# Calculated volume per atom, formation energy and density for crystals that contain fluorine

We calculated volume per atom, formation energy and density for 13 crystals that contain fluorine with PET-MAD-S 1.6, using UPET, and put the results in the table below. The mean atomic mass is fixed by the formula alone and isn't an output of the calculations.

```
crystal             volume per atom (Å³)  mean atomic mass (u)  formation energy (eV/atom)  density (g/cm³)
LiF (rock salt)                    8.032                    13                      −3.188             2.68
KHF2 (I4/mcm)                     13.270                    20                      −2.443             2.44
Ta2F (Fmmm)                       16.007                   127                      −1.047            13.17
NaAgF2 (P4/mmm)                   14.049                    42                      −2.023             4.99
BaAlS2F (P4/mmm)                  19.028                    49                      −2.351             4.32
Cs2CuPdF6 (Fm-3m)                 15.408                    55                      −2.180             5.92
CsKAs2F12 (P-1)                   15.320                    34                      −2.670             3.72
Na2CaZnF6 (P4/mmm)                14.842                    27                      −3.093             2.97
SnF3 (Fm-3m)                      20.906                    44                      −2.572             3.49
Ca3PbF8 (Pm-3m)                   14.469                    40                      −3.832             4.59
BaSrLi2F6 (P4/mmm)                11.879                    35                      −3.820             4.93
BaCaF4 (P4/mmm)                   16.479                    42                      −4.183             4.26
KAl2TlF8 (Cmmm)                   13.329                    37                      −3.470             4.67
```

SnF3 has the largest volume per atom here, 20.906 Å³. At the other end is LiF, with 8.032 Å³. Roughly speaking, crystals with a larger volume per atom tend to have a higher mean atomic mass too. One exception is CsKAs2F12 against NaAgF2: CsKAs2F12 has the larger volume per atom (15.320 Å³ versus 14.049 Å³), but its mean atomic mass is lower, 34 u versus 42 u.

Keep in mind that some of these crystals exist only on paper, and calculations of this kind can't say whether every one of them can be made.